Calculated density of states near the Fermi level, density and mean nearest-neighbour distance of 10 crystals of three elements (r2SCAN, the unnamed code).

| crystal | structure | DOS within 0.2 eV of the Fermi level (states/eV per atom) | density (g/cm³) | mean nearest-neighbour distance (Å) |
|---|---|---|---|---|
| LiScTa | P6_3/mmc | 1.2 | 6.92 | 2.629 |
| Ta3Nb3C4 | P3m1 | 0.6 | 10.82 | 2.173 |
| HfTaAl4 | F-43m | 0.4 | 7.95 | 2.730 |
| Ta2VC3 | P-3m1 | 0.4 | 11.91 | 2.171 |
| Ca3SnN | Pm-3m | 0.7 | 3.60 | 2.645 |
| Sn4C3O | R-3m | 0.2 | 7.77 | 2.356 |
| Ti2Nb3N5 | R-3m | 0.4 | 7.22 | 2.151 |
| NbCrC2 | P-6m2 | 0.6 | 7.07 | 2.112 |
| MgNi2Sn | Heusler | 0.5 | 7.58 | 2.646 |
| LaRh3B | Pm-3m | 0.7 | 9.86 | 2.305 |

The mean nearest-neighbour distance ranges from 2.112 Å for NbCrC2 to 2.730 Å for HfTaAl4. No clear link between mean nearest-neighbour distance and density appears in these data. Although Ta3Nb3C4 and Ti2Nb3N5 have almost equal mean nearest-neighbour distance (2.173 Å, 2.151 Å), the density is 10.82 g/cm³ for Ta3Nb3C4 and 7.22 g/cm³ for Ti2Nb3N5.